# Calculated band gaps of crystals that contain titanium

Using ABINIT 10.8.3 at the LDA level, the band gaps were computed for 9 crystals that contain titanium, and the table below reports them. These calculations start from structures relaxed in a preceding step with PBEsol. The mean atomic mass is taken from the chemical formula and does not depend on the calculations.

| crystal | structure | band gap (eV) | mean atomic mass (u) |
|---|---|---|---|
| ZrTiPb2O6 | Amm2 | 2.21 | 64.95 |
| HfTiPb2O6 | Fm-3m | 2.40 | 73.68 |
| TiGeO4 | Cmmm | 1.18 | 30.75 |
| HfTi2MoO8 | C222 | 0.00 | 41.51 |
| TiPtSn | half-Heusler | 0.79 | 120.55 |
| Ti2Ge | Fd-3m | 0.00 | 56.12 |
| TiSi5C6 | P3m1 | 1.07 | 21.70 |
| ZrTiO4 | Pc | 2.86 | 33.85 |
| Zr2HfTiO8 | C222 | 2.98 | 44.73 |

For the 3 entries that contain zirconium, the band gap averages 2.68 eV, compared with 0.91 eV for all other entries. Sorting the table by mean atomic mass does not bring the band gap into any recognisable order.

Calculations with LDA usually give band gaps that are smaller than the measured ones.